### Computed electron affinity, minimum direct gap and ionisation energy of films that contain oxygen

All values in the table come from PBE calculations in GPAW, and they cover the electron affinity, minimum direct gap and ionisation energy of 11 films that contain oxygen. For the geometries, I used structures relaxed with LDA.

| crystal | crystal structure | film | electron affinity (eV) | minimum direct gap (eV) | ionisation energy (eV) |
|---|---|---|---|---|---|
| NaLiNb2O6(0001) | – | 9 Å, Na at the surface | 0.735 | 4.09 | 4.81 |
| MgO(001) | rock salt | 6.2 Å | 1.567 | 3.59 | 5.16 |
| SiO2(110) | C222_1 | 4.3 Å | 2.716 | 5.62 | 8.33 |
| ZrTiO4(100) | I-4m2 | 3.9 Å | 3.388 | 3.98 | 7.11 |
| CO2(100) | P4_12_12 | 6.0 Å | 3.416 | 4.69 | 8.11 |
| Bi2TeO2(100) | I4/mmm | 3.9 Å | 3.607 | 1.41 | 4.49 |
| TiO2(001) | P4_2/mnm | 5.8 Å | 4.027 | 2.71 | 6.71 |
| InCuO2(11-20) | P6_3/mmc | 6.6 Å | 4.138 | 0.37 | 4.48 |
| Ga2O3(100) | C2/m | 11.8 Å | 4.474 | 2.47 | 6.94 |
| CdO(110) | zinc blende | 7.1 Å | 5.061 | 0.60 | 5.66 |
| GeO2(0001) | P3_121 | 5.6 Å | 5.705 | 2.34 | 7.98 |

Of all the crystals here, SiO2(110) has the largest minimum direct gap (5.62 eV) and InCuO2(11-20) the smallest (0.37 eV). Where the minimum direct gap is larger, the electron affinity tends to be smaller. CO2(100) doesn't follow this. Its minimum direct gap is larger than that of MgO(001) (4.69 eV against 3.59 eV), yet its electron affinity, 3.416 eV, is larger than the 1.567 eV of MgO(001).